### Table of outward shift of the neighbours, defect formation energy and maximum shift of a host atom for point defects in crystals that contain antimony

The following table contains the outward shift of the neighbours, defect formation energy and maximum shift of a host atom of 18 point defects in crystals that contain antimony. None of the values are measured. They were obtained from calculations with PBE+D3(BJ) in VASP 6.6.1.

| crystal | crystal structure | defect | mean outward shift of neighbours (Å) | defect formation energy (eV) | max. shift of a host atom (Å) |
|---|---|---|---|---|---|
| Sb4Te3S3 | R3m | S vacancy (site 2 of 3), cell of 29 atoms | −0.11 | 2.034 | 0.20 |
| Sb2Se3 | Pnma | Sb-on-Se antisite (3-fold site), cell of 40 atoms | 0.01 | 1.978 | 0.16 |
| BiSb3Te3Se3 | R3m | Se vacancy (site 3 of 3), cell of 29 atoms | −0.18 | 1.916 | 0.54 |
| Sb2TeSe2 | R3m | Se vacancy (6-fold site), cell of 34 atoms | −0.14 | 1.909 | 0.34 |
| Bi2Sb2Se3S3 | R3m | Se-on-Bi antisite (next to 3 S and 3 Se), cell of 30 atoms | −0.09 | 1.906 | 0.31 |
| Sb2Te2Se | P1 | Te vacancy (site 2 of 4), cell of 29 atoms | −0.20 | 1.624 | 0.60 |
| Sb4Te3Se3 | C2/m | Te vacancy (6-fold site), cell of 29 atoms | −0.20 | 1.621 | 0.29 |
| InSb3Se6 | R3m | Se vacancy (site 5 of 6), cell of 29 atoms | −0.15 | 1.609 | 0.16 |
| BiSb3Te6 | R3m | Te vacancy (site 1 of 6), cell of 29 atoms | −0.15 | 1.580 | 0.18 |
| BiSbTe2Se | R3m | Te vacancy (next to 3 Bi), cell of 34 atoms | −0.19 | 1.578 | 0.24 |
| Sb2S3 | R-3m | S-on-Sb antisite, +1.5% biaxial strain in the (0001) plane, cell of 35 atoms | −0.01 | 1.196 | 0.15 |
| BiSbTe3 | Pmc2_1 | Te-on-Bi antisite (site 1 of 2), cell of 40 atoms | −0.02 | 1.061 | 0.13 |
| Bi3SbTe6 | R3m | Sb-on-Bi antisite (site 3 of 3), cell of 30 atoms | −0.06 | 0.263 | 0.08 |
| Bi2SbTe3 | P3m1 | Sb-on-Bi antisite (site 4 of 4), cell of 36 atoms | −0.06 | 0.055 | 0.06 |
| Sb4Te5Se | Pm | Se-on-Te antisite (site 5 of 5), cell of 30 atoms | −0.09 | −0.210 | 0.12 |
| Bi2Sb2Te3Se3 | C2/m | Bi-on-Sb antisite, cell of 30 atoms | 0.05 | −0.254 | 0.09 |
| ScSbTeSe2 | R3m | Se-on-Te antisite (next to 3 Sb), cell of 30 atoms | −0.04 | −0.269 | 0.04 |
| TaSbSe2S2 | P-6m2 | S-on-Se antisite, cell of 24 atoms | −0.08 | −0.493 | 0.09 |

Of all the entries, the S-on-Se antisite in TaSbSe2S2 shows the lowest defect formation energy and the S vacancy in Sb4Te3S3 the highest, with values of −0.493 eV and 2.034 eV respectively. The maximum shift of a host atom and the defect formation energy tend to rise together: most crystals with a larger maximum shift of a host atom also have a higher defect formation energy. A case that does not fit is that of the Te vacancy in Sb2Te2Se and the S vacancy in Sb4Te3S3. The maximum shift of a host atom is 0.60 Å for the Te vacancy in Sb2Te2Se and 0.20 Å for the S vacancy in Sb4Te3S3, and the defect formation energy is 1.624 eV and 2.034 eV, so the crystal with the larger maximum shift of a host atom here has the lower defect formation energy. The defects are neutral, and their energies refer to atoms exchanged with the pure elements.